### Degree of spin polarisation near the Fermi level and mean nearest-neighbour distance of crystals of two elements

The table lists the degree of spin polarisation near the Fermi level and mean nearest-neighbour distance of 10 crystals of two elements, calculated with PBEsol in GPAW.

\begin{tabular}{lrrr}
\hline
crystal & structure & degree of spin polarisation (\%) & mean nearest-neighbour distance (Å) \\
\hline
CrGa4 & Immm & 36.51 & 2.465 \\
Mn3Zn & I4/mmm & 33.19 & 2.540 \\
CoRu7 & Cmmm & 0.37 & 2.580 \\
AlNi3 & P-6m2 & 32.70 & 2.439 \\
Co3Cu2 & C2/m & 67.88 & 2.441 \\
MnW & Cmmm & 39.63 & 2.555 \\
VGa3 & Pm-3n & 33.39 & 2.576 \\
Co2As & P4/nmm & 58.85 & 2.270 \\
FeSi & P6\_3/mmc & 51.22 & 2.257 \\
TiW & P4/mmm & 1.60 & 2.643 \\
\hline
\end{tabular}

The mean nearest-neighbour distance and the degree of spin polarisation near the Fermi level broadly move in opposite directions: where the mean nearest-neighbour distance is larger, the degree of spin polarisation near the Fermi level is mostly lower. One counterexample is MnW, whose mean nearest-neighbour distance of 2.555 Å is larger than that of AlNi3 (2.439 Å), although its degree of spin polarisation near the Fermi level, 39.63 %, is higher than the 32.70 % of AlNi3. Although their mean nearest-neighbour distance is almost identical, at 2.580 Å for CoRu7 and 2.576 Å for VGa3, the two differ clearly in degree of spin polarisation near the Fermi level, with 0.37 % and 33.39 %. Among these crystals, the degree of spin polarisation near the Fermi level is highest for Co3Cu2 and lowest for CoRu7, at 67.88 % and 0.37 % respectively.